The table below lists the surface energy and mean nearest-neighbour distance of 9 films with (10-10) faces, all calculated with PET-OMat-S+D3(BJ) in UPET 0.3.1.

| crystal | crystal structure | film | surface energy (J/m²) | mean nearest-neighbour distance (Å) |
|---|---|---|---|---|
| NaLaTe2(10-10) | R-3m | 7.9 Å | 0.8 | 3.062 |
| Sr3P2(10-10) | P-3m1 | 13.2 Å | 1.2 | 2.986 |
| BaNaBi(10-10) | P-62m | 7.4 Å | 0.6 | 3.307 |
| Al6SbAs5(10-10) | P31m | 12.2 Å | 0.9 | 2.456 |
| Cd6Te5Se(10-10) | P31m | 6.9 Å | 0.3 | 2.751 |
| ZnS(10-10) | wurtzite | 10.0 Å | 0.6 | 2.280 |
| CdTe(10-10) | wurtzite | 16.2 Å | 0.3 | 2.799 |
| Zn2SeS(10-10) | P6_3mc | 3.4 Å | 0.5 | 2.290 |
| Sc2Al3InN6(10-10) | P31m | 9.8 Å | 1.7 | 1.916 |

Knowing the mean nearest-neighbour distance of a crystal here tells us little about its surface energy. Taking only the 3 crystals that contain tellurium, we get a mean surface energy of 0.5 J/m². The other crystals give 0.9 J/m².